Below are 9 elemental crystals. For each, the table gives Debye temperature and mean nearest-neighbour distance, calculated with rev-vdW-DF2 in CP2K.

```
crystal,elastic Debye temperature (K),mean nearest-neighbour distance (Å)
Sr (C2/m),140,4.264
Sn (diamond),190,2.892
Ta (bcc),253,2.859
Ti (hcp),379,2.858
W (bcc),375,2.745
Mo (bcc),455,2.734
Tc (fcc),487,2.729
Ti (P6/mmm),459,2.688
C (diamond),2214,1.549
```

In most cases, the Debye temperature is lower when the mean nearest-neighbour distance is larger. This is a tendency, not a law. Ti (hcp) goes against this. Its mean nearest-neighbour distance is larger than that of W, 2.858 Å against 2.745 Å. Yet its Debye temperature is higher: 379 K against 375 K. C has the highest Debye temperature in the table, at 2214 K. Sr has the lowest Debye temperature, at 140 K.